For 6 point defects in crystals that contain zirconium, the table gives the distance to the site's neighbours and maximum gap near the Fermi level calculated with LDA in GPAW.

```
crystal   crystal structure                                          defect  mean distance to neighbours (Å)  max. gap near the Fermi level (eV)
BaZrO3     cubic perovskite                                          25% Nb                            2.005                               2.875
ZrSO                  P2_13                       N-doped, cell of 24 atoms                            2.033                               2.208
ZrO2                   Ccce  25% F, +1.5% biaxial strain in the (110) plane                            2.230                               3.680
ZrHfSeS3                  –                                  8.33% P, sheet                            2.511                               0.496
ZrAsBr                    –                S-doped, sheet, cell of 36 atoms                            2.531                               1.310
ZrSnS4                 Imma                      Se-doped, cell of 24 atoms                            2.699                               0.203
```

As a rule, a larger distance to the site's neighbours goes with a smaller maximum gap near the Fermi level in this table, though not in every case. Not every pair follows this. For ZrO2 with 25% F, the distance to the site's neighbours is larger than for BaZrO3 with 25% Nb (2.230 Å against 2.005 Å), but the maximum gap near the Fermi level is larger (3.680 eV against 2.875 eV).

With 3.680 eV, ZrO2 with 25% F has the largest maximum gap near the Fermi level listed, while Se-doped ZrSnS4 has the smallest at 0.203 eV. A mean maximum gap near the Fermi level of 2.921 eV is found for the 3 crystals that contain oxygen, against 0.670 eV for the others.